For 13 crystals that contain niobium, the density and mean nearest-neighbour distance were calculated with PBE, using SIESTA, and the results are collected in the following table. Of the quantities listed, only the mean atomic mass is independent of the calculations, since it is fixed by the formula.

| crystal | density (g/cm³) | mean atomic mass (u) | mean nearest-neighbour distance (Å) |
|---|---|---|---|
| TaNbW2 (Pm) | 15.61 | 160.4 | 2.783 |
| NbW2CN2 (P-6m2) | 13.06 | 83.4 | 2.206 |
| Ta3NbC3 (R3m) | 12.79 | 96.0 | 2.201 |
| Nb3W2 (Fmmm) | 12.41 | 129.3 | 2.774 |
| NbWSi4 (P4/mmm) | 7.56 | 64.8 | 2.658 |
| TiNbGe2 (Amm2) | 7.01 | 71.5 | 2.748 |
| NbVAsP (Imm2) | 6.58 | 62.4 | 2.480 |
| Nb4C5 (I4/m) | 6.51 | 48.0 | 2.169 |
| Zr2NbO6 (I4/mmm) | 6.24 | 41.3 | 2.196 |
| HfTiNb2O8 (Cm) | 5.82 | 45.0 | 1.992 |
| NbO2 (rutile) | 5.76 | 41.6 | 2.032 |
| SrNbO3 (Imma) | 5.69 | 45.7 | 2.162 |
| TiNbS4 (Cmmm) | 3.69 | 44.8 | 2.404 |

The table shows a broad tendency for the mean nearest-neighbour distance to follow the mean atomic mass: where the mean atomic mass is higher, the mean nearest-neighbour distance is usually larger too. One departure concerns Ta3NbC3 and NbWSi4. With a mean atomic mass of 96.0 u, Ta3NbC3 exceeds NbWSi4 (64.8 u), while its mean nearest-neighbour distance, at 2.201 Å, is smaller than that of NbWSi4, at 2.658 Å. For HfTiNb2O8 and TiNbS4 the mean atomic mass is practically the same (45.0 u and 44.8 u), whereas the mean nearest-neighbour distance is not (1.992 Å and 2.404 Å). At the extremes of the table are TaNbW2, whose mean nearest-neighbour distance of 2.783 Å is the largest mean nearest-neighbour distance listed, and HfTiNb2O8, whose mean nearest-neighbour distance of 1.992 Å is the smallest mean nearest-neighbour distance.